# Table of shear modulus, bulk modulus and mean nearest-neighbour distance for crystals of four elements

The table lists the shear modulus, bulk modulus and mean nearest-neighbour distance of 11 crystals of four elements, calculated with SevenNet-l3i5 in SevenNet.

| crystal | structure | shear modulus (GPa) | bulk modulus (GPa) | mean nearest-neighbour distance (Å) |
|---|---|---|---|---|
| Y2ScAlO6 | R-3 | 68.31 | 140.74 | 2.0082 |
| Zn3CdSO3 | Pm | 26.47 | 79.62 | 2.0641 |
| Ba2AsPBr2 | P1 | 10.46 | 31.48 | 2.8301 |
| Co3PdSi3Ge | Pm | 47.36 | 158.76 | 2.3160 |
| NiPd2PtSi4 | Pm | 36.57 | 151.06 | 2.4002 |
| MnAl2FeF10 | C2/m | 41.04 | 92.59 | 1.8436 |
| Zr3Cu3AuPb2 | P-62m | 20.99 | 92.05 | 2.6689 |
| Eu3In2O5F2 | I4/mmm | 33.71 | 106.32 | 2.2993 |
| La2YAu3O6 | C2/m | 19.84 | 101.97 | 2.1205 |
| BaSrTa2O6 | Fm-3m | 70.41 | 183.06 | 2.2198 |
| HfTiV2O8 | Pm | 22.82 | 99.21 | 1.8475 |

Looking at the shear modulus column, the highest value belongs to BaSrTa2O6 (70.41 GPa) and the lowest to Ba2AsPBr2 (10.46 GPa). A higher bulk modulus mostly goes with a higher shear modulus in this table. The tendency does not hold for La2YAu3O6 and Zn3CdSO3: La2YAu3O6 has the higher bulk modulus, 101.97 GPa against 79.62 GPa, but a lower shear modulus, 19.84 GPa against 26.47 GPa. Another case to look at is Eu3In2O5F2 compared with MnAl2FeF10. Although Eu3In2O5F2 has the higher bulk modulus of the two, at 106.32 GPa against 92.59 GPa, its shear modulus is lower: 33.71 GPa for Eu3In2O5F2, 41.04 GPa for MnAl2FeF10.